### Calculated elastic constant C12, longitudinal speed of sound and elastic constant C44 for crystals that contain gold

Below are 11 crystals that contain gold. For each, elastic constant C12, longitudinal speed of sound and elastic constant C44 were computed with r2SCAN in the unnamed plane-wave code.

```
crystal                C12 (GPa)  longitudinal speed of sound (km/s)  C44 (GPa)
Ca6AuSiN2 (Fm-3m)             35                                5.52         39
InAuSb2 (P-4m2)               35                                2.97          9
InAuTe2 (I-42d)               42                                3.16         23
LuAuSn (half-Heusler)         69                                3.76         56
Ga2Au (antifluorite)          78                                3.34         26
LuAu (CsCl type)              80                                3.37         46
MgAu (CsCl type)              83                                3.59         56
ZnGaAu (half-Heusler)         93                                3.33         16
AlGaAu2O4 (R-3m)             105                                5.28         31
InAuPd2 (P-3m1)              110                                3.56         54
MnAu (CsCl type)             114                                3.63         67
```

- The longitudinal speed of sound of Ca6AuSiN2 is the highest here, at 5.52 km/s. That of InAuSb2 is the lowest, at 2.97 km/s.
- Sort the rows by longitudinal speed of sound, and the elastic constant C44 mostly rises along with it.
- One exception is Ca6AuSiN2. Its longitudinal speed of sound is higher than that of MgAu, 5.52 km/s against 3.59 km/s. Yet its elastic constant C44 is lower, 39 GPa against 56 GPa.
- In longitudinal speed of sound, LuAu and ZnGaAu are close, at 3.37 km/s and 3.33 km/s. In elastic constant C44 they are far apart, at 46 GPa and 16 GPa.